Table of density and volume per atom for crystals of three elements

For 10 crystals of three elements, the density and volume per atom were calculated with PET-OMAD-S+D3(BJ), using UPET, and are collected in the table below. The mean atomic mass in the table is fixed by the formula of each crystal, so no calculation is needed for it.

\begin{tabular}{lrrrr}
\hline
crystal & structure & density (g/cm³) & mean atomic mass (u) & volume per atom (Å³) \\
\hline
GaIn2N3 & P3m1 & 6.8 & 56.90 & 13.872 \\
CuSbSe2 & Pnma & 6.5 & 85.81 & 21.863 \\
B3Sb2As & P3m1 & 6.1 & 58.48 & 15.970 \\
Cd8Se7S & Pm & 5.7 & 92.76 & 26.831 \\
AlGa2Sb3 & P3m1 & 5.3 & 88.62 & 27.730 \\
MgSnN2 & P3m1 & 5.2 & 42.76 & 13.729 \\
MgTiN2 & R-3m & 4.4 & 25.05 & 9.427 \\
Sc3Al2N5 & R-3m & 4.4 & 25.89 & 9.773 \\
Al4Se3S3 & P2/m & 3.9 & 44.10 & 18.736 \\
Mg2PBr & P-6m2 & 2.8 & 39.87 & 23.339 \\
\hline
\end{tabular}

As a tendency, a higher mean atomic mass goes with a larger volume per atom. A few crystals may depart from it. The trend does not hold for GaIn2N3 and Mg2PBr. Although GaIn2N3 has the higher mean atomic mass, 56.90 u compared with 39.87 u, its volume per atom of 13.872 Å³ is smaller than that of Mg2PBr, 23.339 Å³. The 4 crystals that contain nitrogen have a mean volume per atom of 11.700 Å³. For the others, the mean is 22.412 Å³.